Below are the density, mean nearest-neighbour distance and band gap of 7 crystals of four elements. All values come from HSE03+SOC calculations run in the unnamed plane-wave code.

| crystal | structure | density (g/cm³) | mean nearest-neighbour distance (Å) | band gap (eV) |
|---|---|---|---|---|
| Y3BiSe2O4 | Amm2 | 6.5 | 2.43 | 2.23 |
| YBiSeO2 | Cmcm | 7.6 | 2.46 | 1.87 |
| YBi3Se2O4 | Amm2 | 8.5 | 2.45 | 1.30 |
| Ta2VCN2 | Pm | 11.7 | 2.05 | 0.00 |
| Ta2NbCN2 | Pm | 11.9 | 2.08 | 0.00 |
| Ta2RuCN2 | Pm | 12.3 | 2.02 | 0.00 |
| Ta2WCN2 | Pm | 14.5 | 2.07 | 0.00 |

Crystals with a larger mean nearest-neighbour distance tend to have a larger band gap as well, though not without exception. YBiSeO2 is an exception to this: its mean nearest-neighbour distance is larger than that of Y3BiSe2O4 (2.46 Å against 2.43 Å), yet its band gap is smaller (1.87 eV against 2.23 eV). At 2.46 Å, the mean nearest-neighbour distance of YBiSeO2 is the largest in the set. The mean nearest-neighbour distance of Ta2RuCN2, 2.02 Å, is the smallest.